For 12 point defects in crystals that contain silicon, we calculated the distance to the site's neighbours and change in volume per atom with PET-OMat-S, using UPET, and collect the results in the following table.

| crystal | crystal structure | defect | mean distance to neighbours (Å) | change in volume (%) |
|---|---|---|---|---|
| SiC | R3m | 14.3% N | 1.8985 | -1.38 |
| Si5SnC6 | P3m1 | N-doped, cell of 48 atoms | 1.9563 | -0.49 |
| Ti10Si3Ge3 | P-62m | Ni-doped, cell of 32 atoms | 2.7216 | -0.35 |
| Pd6Si2Ge | P3 | Al-doped, cell of 27 atoms | 2.6107 | 0.32 |
| Pd2Si | P-62m | 11.1% Al | 2.5380 | 0.58 |
| Ba2SiO4 | Pnma | Pb-doped, cell of 28 atoms | 2.3865 | 0.61 |
| SiGe | Imm2 | Sb-doped, +1.2% biaxial strain in the (110) plane, cell of 32 atoms | 2.5974 | 0.77 |
| NiRuSi2 | P2_1 | Zn-doped, −2% biaxial strain in the (001) plane, cell of 32 atoms | 2.6599 | 1.05 |
| Si5Ge | P-3m1 | In-doped, cell of 48 atoms | 2.5314 | 1.09 |
| Na2La2Si3O10 | I4/mmm | 10% F | 1.8429 | 1.97 |
| HfSiC2 | P6_3mc | 6.25% As, +0.8% biaxial strain in the (0001) plane | 2.4556 | 2.33 |
| Si2Sn | I-4m2 | 25% As | 2.4648 | 3.70 |

The distance to the site's neighbours ranges from 1.8429 Å for Na2La2Si3O10 with 10% F to 2.7216 Å for Ni-doped Ti10Si3Ge3. The distance to the site's neighbours does not follow the change in volume per atom in any obvious way here. The mean distance to the site's neighbours is 2.1035 Å for the 3 crystals that contain carbon and 2.4837 Å for all other entries.